**Table of crystals with the fcc structure with computed density, lattice parameter a and Young's modulus**

For 10 crystals with the fcc structure, we calculated density, lattice parameter a and Young's modulus with optB88-vdW as implemented in VASP, and the results are collected below.

| crystal | density (g/cm³) | a (Å) | Young's modulus (GPa) |
|---|---|---|---|
| Zr | 6.610 | 4.51 | 85.16 |
| Hf | 13.408 | 4.46 | 120.30 |
| Au | 18.173 | 4.16 | 48.88 |
| Ag | 10.176 | 4.13 | 75.66 |
| Ti | 4.674 | 4.08 | 97.27 |
| Al | 2.692 | 4.05 | 52.88 |
| Pt | 20.556 | 3.98 | 139.79 |
| Rh | 12.165 | 3.83 | 380.76 |
| Cu | 8.854 | 3.63 | 128.43 |
| Ni | 9.020 | 3.51 | 232.85 |

For most of these crystals, a higher Young's modulus goes along with a smaller lattice parameter a. The tendency does not hold for Hf and Al. The Young's modulus is 120.30 GPa for Hf and 52.88 GPa for Al, while the lattice parameter a is 4.46 Å and 4.05 Å respectively, so the lattice parameter a of Hf is larger. For the Young's modulus, the extremes are Rh (380.76 GPa) and Au (48.88 GPa).